On the change in volume per atom, substitution energy, distance to the site's neighbours and gap between filled and empty levels of sulfur-doped crystals

For 14 sulfur-doped crystals, the change in volume per atom, substitution energy, distance to the site's neighbours and gap between filled and empty levels were calculated with rVV10 in the unnamed plane-wave code, and the results are collected in the following table.

```
crystal     crystal structure                     defect  change in volume (%)  substitution energy (eV)  mean distance to neighbours (Å)  gap between filled and empty levels (eV)
SrBi2O4                  C2/m  S-doped, cell of 28 atoms                   7.7                       1.9                           2.5060                                      2.27
GeSe                     Pnma  S-doped, cell of 32 atoms                  −0.6                      −0.3                           2.4979                                      0.88
WMo2Te4Se2               P3m1  S-doped, cell of 63 atoms                  −0.6                      −1.2                           2.4312                                      0.61
GeBi2Te4                 R-3m  S-doped, cell of 28 atoms                  −1.5                      −0.2                           2.8145                                      0.57
AgNO2                    Imm2  S-doped, cell of 32 atoms                   1.2                      −1.6                           1.5385                                      0.46
HfSe2               CdI2 type  S-doped, cell of 27 atoms                  −0.6                      −0.6                           2.5697                                      0.45
WMo3Te4Se4               P3m1  S-doped, cell of 36 atoms                  −1.2                      −1.2                           2.4402                                      0.41
Bi2Te3                   R-3m  S-doped, cell of 35 atoms                  −1.1                      −0.2                           2.8161                                      0.30
Bi3SbTe5Se                R3m  S-doped, cell of 40 atoms                  −0.4                      −0.1                           2.8370                                      0.23
Bi2Se3                   R-3m  S-doped, cell of 35 atoms                  −0.5                      −0.2                           3.0749                                      0.12
Sb2Te2Se                 R-3m  S-doped, cell of 65 atoms                  −0.3                      −0.1                           3.0263                                      0.10
BiTe                    P-3m1  S-doped, cell of 36 atoms                  −1.1                      −0.2                           2.8465                                      0.06
SbAs3Te6               P2_1/m  S-doped, cell of 40 atoms                  −0.7                       1.0                           2.7003                                      0.00
As2Te3                   R-3m  S-doped, cell of 35 atoms                   0.9                       0.6                           3.1592                                      0.00
```

At one end of the range lies S-doped As2Te3, with a distance to the site's neighbours of 3.1592 Å, and at the other end lies S-doped AgNO2, with a distance to the site's neighbours of 1.5385 Å. As a rule, though not without exceptions, the crystals with the larger distances to the site's neighbours are those with the smaller gaps between filled and empty levels.

The tendency does not hold for S-doped SrBi2O4 and S-doped AgNO2. Here S-doped SrBi2O4 has the larger distance to the site's neighbours (2.5060 Å, against 1.5385 Å for S-doped AgNO2), but its gap between filled and empty levels, 2.27 eV, is larger than the 0.46 eV found for S-doped AgNO2. A further exception is provided by S-doped Bi2Se3 and S-doped SbAs3Te6. The larger distance to the site's neighbours is found for S-doped Bi2Se3 (3.0749 Å against 2.7003 Å), yet its gap between filled and empty levels of 0.12 eV is larger than the 0.00 eV obtained for S-doped SbAs3Te6. The mean distance to the site's neighbours is 2.7857 Å among the 9 crystals that contain tellurium and 2.4374 Å among the remaining ones. For S-doped SrBi2O4 and S-doped GeSe the distance to the site's neighbours is practically the same, 2.5060 Å against 2.4979 Å. The gap between filled and empty levels, however, is 2.27 eV in the one case and 0.88 eV in the other.

All defects are taken to be neutral. Their energies are given for atoms exchanged with the pure elements.